We report the formation energy, density and net spin moment per atom of 7 crystals of space group P3m1, calculated at the PBEsol level with VASP.

```
crystal,formation energy (eV/atom),density (g/cm³),net moment per atom (μB)
Mn5HgTe4Se2,0.0256,5.427,2.047
EuGeSb2,-0.0364,6.001,1.919
Al2CoAg,-0.0151,6.344,0.291
Co5Ni2Cu,0.0205,9.410,1.161
Co2Pt3Ru2Si2Ge2,-0.2369,11.627,0.182
FeCoPt,0.0168,13.632,1.535
NiIr,0.0837,16.630,0.075
```

NiIr shows the highest density in the table, at 16.630 g/cm³, while Mn5HgTe4Se2 shows the lowest, at 5.427 g/cm³. The density and the net spin moment per atom broadly move in opposite directions: where the density is higher, the net spin moment per atom is mostly smaller. Compare FeCoPt and Al2CoAg: the density is higher for FeCoPt (13.632 g/cm³ against 6.344 g/cm³), while the net spin moment per atom of FeCoPt is larger (1.535 μB against 0.291 μB).